# Crystals of four elements: density, shear modulus, bulk modulus and Debye temperature

The following table holds calculated values. It gives the density, shear modulus, bulk modulus and Debye temperature for 17 crystals of four elements. The calculations used SevenNet-0 in SevenNet.

```
crystal      structure  density (g/cm³)  shear modulus (GPa)  bulk modulus (GPa)  elastic Debye temperature (K)
MnCd2NiS4         P3m1            4.375                   13               50.87                            207
Zn2AlCuTe4        Ama2            5.277                   16               46.97                            192
MgZnCd2S4          R3m            3.855                   19               56.03                            261
Mg4Te2SeS         C2/m            4.170                   25               55.89                            288
Sr3BPO3       P6_3/mmc            3.735                   29               49.32                            341
Ba3SrCa2O6       P-62m            5.066                   29               73.89                            304
Mg2Zn2CdO5        Imm2            4.683                   37              114.71                            398
Mg2Zn3CdO6          R3            4.813                   38              118.32                            398
Ti3Co2PdGe3       Amm2            7.488                   39              147.52                            316
Zr2HfSiO8         C222            5.448                   49              185.33                            426
LiHf2InO6           R3            7.648                   51              107.11                            371
La2LuAlO6         C2/m            7.384                   55              155.14                            388
Ca2MgSO6         Fm-3m            3.706                   74              159.81                            682
ScNb2VB4            P1            5.971                   79              203.75                            541
HfTa2Nb4N7        C2/m           10.779                   96              307.72                            448
LaAl2BiO6       P4/mmm            7.556                  108              197.57                            564
HfSiGe2O8         Pmmm            6.567                  112              220.25                            635
```

The highest Debye temperature belongs to Ca2MgSO6. The lowest Debye temperature belongs to Zn2AlCuTe4. Crystals with a higher Debye temperature mostly have a higher shear modulus as well. Mg2Zn2CdO5 and LiHf2InO6 go against this tendency. The Debye temperature of Mg2Zn2CdO5 is higher, at 398 K against 371 K. Yet its shear modulus is lower, at 37 GPa against 51 GPa.